The entries in the table are the density and mean nearest-neighbour distance of 9 crystals that contain titanium, computed with MACE-MPA-0 in MACE. The mean atomic mass in the table is not a result of the calculations but follows directly from the chemical formula.

```
crystal              density (g/cm³)  mean atomic mass (u)  mean nearest-neighbour distance (Å)
Ba2HfTiO6 (P4/mmm)              7.07                    60                                 2.20
TiZnPt2 (Heusler)              13.67                   126                                 2.71
Ti2TaPd3Si3 (Amm2)              8.42                    76                                 2.51
TiSi2 (fluorite)                3.47                    35                                 2.53
TiTa2NbO8 (Imm2)                7.40                    53                                 2.01
BaSrTi2O6 (Imm2)                5.36                    42                                 2.06
TiRuPb4O8 (Cmmm)                9.09                    79                                 2.14
TiNi4As2 (P4_2/mnm)             7.83                    62                                 2.39
TiSe (NiAs type)                6.09                    63                                 2.60
```

- The highest density in the table belongs to TiZnPt2 (13.67 g/cm³), the lowest to TiSi2 (3.47 g/cm³).
- If the crystals are compared in pairs, the one with the higher density mostly has the higher mean atomic mass too.
- An exception is found in TiTa2NbO8 and TiSe, where the crystal with the higher density, TiTa2NbO8 (7.40 g/cm³ against 6.09 g/cm³), has the lower mean atomic mass, 53 u against 63 u.
- For TiSe the mean atomic mass is the larger, yet its density is the lower. This follows from the room its atoms occupy, with a volume per atom of 17.279 Å³ compared with 11.799 Å³ for TiTa2NbO8. Dividing mass by volume, the larger volume outweighs the larger mass.